The table lists the volume per atom and density of 10 elemental crystals, calculated with RPBE in the unnamed plane-wave code.

| crystal | structure | volume per atom (Å³) | density (g/cm³) |
|---|---|---|---|
| Sb | Pm-3m | 30.66 | 6.59 |
| Ir | fcc | 14.65 | 21.79 |
| Sr | Pm-3m | 62.45 | 2.33 |
| Te | Pm-3n | 30.02 | 7.06 |
| Zr | fcc | 23.82 | 6.36 |
| Ni | Pm-3n | 11.48 | 8.49 |
| Ca | Pm-3m | 47.12 | 1.41 |
| Ge | P6/mmm | 19.87 | 6.07 |
| Cs | Pm-3m | 148.69 | 1.48 |
| Pt | P6/mmm | 16.33 | 19.84 |

Of all entries, Cs has the largest volume per atom, at 148.69 Å³, and Ni the smallest, at 11.48 Å³. Crystals with a larger volume per atom tend to have a lower density. Despite a volume per atom of 30.66 Å³, larger than the 19.87 Å³ of Ge, Sb has a density of 6.59 g/cm³, which is higher than the 6.07 g/cm³ of Ge. Sb is the denser of the two even though it has the larger volume per atom. The reason is that its atoms are heavier on average, 121.76 u against 72.63 u for Ge.